### Results for films with (0001) faces: work function and density of states near the Fermi level

The table below lists the work function and density of states near the Fermi level of 7 films with (0001) faces, calculated with PW91 in PySCF. Structural relaxation had been performed separately, with PBEsol, before the values reported here were computed.

| crystal | crystal structure | film | work function (eV) | DOS within 0.2 eV of the Fermi level (states/eV per atom) |
|---|---|---|---|---|
| Mn3Ir(0001) | – | 8 Å, Mn at the surface | 4.9 | 1.21 |
| Mn3Al3Ir2(0001) | – | 8 Å, Al at the surface | 4.8 | 0.91 |
| Mo3Sn(0001) | P6_3/mmc | 4.7 Å | 4.9 | 0.78 |
| Ge(0001) | hcp | 12.5 Å | 4.4 | 0.53 |
| SnPb3(0001) | P6_3/mmc | 11.3 Å | 3.9 | 0.52 |
| Pt2Sn3(0001) | P6_3/mmc | 19.5 Å | 3.9 | 0.40 |
| Ag(0001) | P6_3/mmc | 11.8 Å | 4.6 | 0.28 |

As a rule, though not without exceptions, a higher density of states near the Fermi level is accompanied by a larger work function. The trend does not hold for all pairs. The density of states near the Fermi level of SnPb3(0001) is higher than that of Ag(0001) (0.52 states/eV per atom against 0.28 states/eV per atom), but its work function is smaller (3.9 eV against 4.6 eV).